Energy above the bulk and density of states near the Fermi level, sheets that contain tin

Energy above the bulk and density of states near the Fermi level of 6 sheets that contain tin, from PBE+D3(BJ) calculations in GPAW.

```json
[
  {"crystal": "HgSnSe3", "form": "3 layers", "energy above the bulk (J/m²)": 0.43, "DOS within 0.2 eV of the Fermi level (states/eV per atom)": 0.460},
  {"crystal": "SnTeSe", "form": "single layer", "energy above the bulk (J/m²)": 0.43, "DOS within 0.2 eV of the Fermi level (states/eV per atom)": 0.399},
  {"crystal": "NbSnTe2Se2", "form": "single layer", "energy above the bulk (J/m²)": 0.48, "DOS within 0.2 eV of the Fermi level (states/eV per atom)": 0.364},
  {"crystal": "NbPtSnS6", "form": "single layer", "energy above the bulk (J/m²)": 0.43, "DOS within 0.2 eV of the Fermi level (states/eV per atom)": 0.355},
  {"crystal": "VSn2Se5S", "form": "2 layers", "energy above the bulk (J/m²)": 0.41, "DOS within 0.2 eV of the Fermi level (states/eV per atom)": 0.289},
  {"crystal": "TiSnSe3S", "form": "3 layers", "energy above the bulk (J/m²)": 0.38, "DOS within 0.2 eV of the Fermi level (states/eV per atom)": 0.233}
]
```

Density of states near the Fermi level is highest for HgSnSe3 (0.460 states/eV per atom) and lowest for TiSnSe3S (0.233 states/eV per atom). Mostly, a crystal with a higher energy above the bulk also has a higher density of states near the Fermi level. For NbSnTe2Se2 the energy above the bulk is higher than for HgSnSe3 (0.48 J/m², 0.43 J/m²), but the density of states near the Fermi level is lower (0.364 states/eV per atom, 0.460 states/eV per atom).